The bulk modulus, maximum zone-centre phonon frequency without LO shift, formation energy and Debye temperature of the 10 crystals of space group Cm that contain nitrogen in the following table are calculated values, obtained with PET-OMAD-S as implemented in UPET.

| crystal | bulk modulus (GPa) | max. phonon at Γ, no LO shift (cm⁻¹) | formation energy (eV/atom) | elastic Debye temperature (K) |
|---|---|---|---|---|
| AlGa6As5N2 | 79.9 | 621 | -0.2627 | 366.8 |
| Y2GaN3 | 129.3 | 657 | -1.1920 | 367.6 |
| Al2Ga2SbN3 | 85.0 | 850 | -0.4298 | 393.4 |
| GaB2SbN2 | 58.3 | 1178 | -0.4296 | 394.2 |
| TaNbN | 248.4 | 595 | -1.0827 | 433.8 |
| Sc5InN6 | 159.0 | 644 | -1.6095 | 566.3 |
| Hf2Ti3VN6 | 253.9 | 689 | -1.8055 | 633.0 |
| YSc4InN6 | 186.4 | 627 | -1.6461 | 697.0 |
| YScAlN3 | 194.2 | 671 | -1.6239 | 708.3 |
| Y3Sc4N7 | 177.3 | 634 | -1.9519 | 725.6 |

There is a general tendency for the formation energy to be lower in crystals whose Debye temperature is higher. The tendency does not hold for every pair. GaB2SbN2 has the higher Debye temperature (394.2 K against 367.6 K for Y2GaN3), yet its formation energy of -0.4296 eV/atom is higher than that of Y2GaN3, at -1.1920 eV/atom. The formation energy is highest for AlGa6As5N2, at -0.2627 eV/atom, and lowest for Y3Sc4N7, at -1.9519 eV/atom.